Using MACE-MPA-0 as implemented in MACE 0.3.16, we obtain the lattice parameter a and density of 10 crystals with the Heusler structure that contain manganese, shown in the table.

| crystal | a (Å) | density (g/cm³) |
|---|---|---|
| MnNi2Ge | 5.8204 | 8.3 |
| Mn2CdHg | 6.5941 | 9.8 |
| MnCo2Pb | 6.1441 | 10.9 |
| HfVMn2 | 6.0285 | 10.3 |
| MnPd2As | 6.2935 | 9.1 |
| MnAlFe2 | 5.7097 | 6.9 |
| MnAlCu2 | 5.9436 | 6.6 |
| MnFe2Si | 5.5791 | 7.4 |
| MnRu2Si | 5.9280 | 9.1 |
| MnAlNi2 | 5.7973 | 6.8 |

The highest density belongs to MnCo2Pb, with 10.9 g/cm³. At the other end, the density of MnAlCu2 is lowest, with 6.6 g/cm³. Crystals with a larger lattice parameter a tend to have a higher density as well, although the trend is not strict. MnAlCu2 departs from this trend: its lattice parameter a is larger than that of MnFe2Si (5.9436 Å against 5.5791 Å), yet its density is lower (6.6 g/cm³ against 7.4 g/cm³). Mn2CdHg and MnCo2Pb form a further counterexample. Although Mn2CdHg has the larger lattice parameter a (6.5941 Å versus 6.1441 Å), it has a lower density, with 9.8 g/cm³ against 10.9 g/cm³ for MnCo2Pb. Crystals that contain aluminium, 3 in number, reach a mean density of 6.8 g/cm³, while the others reach 9.3 g/cm³.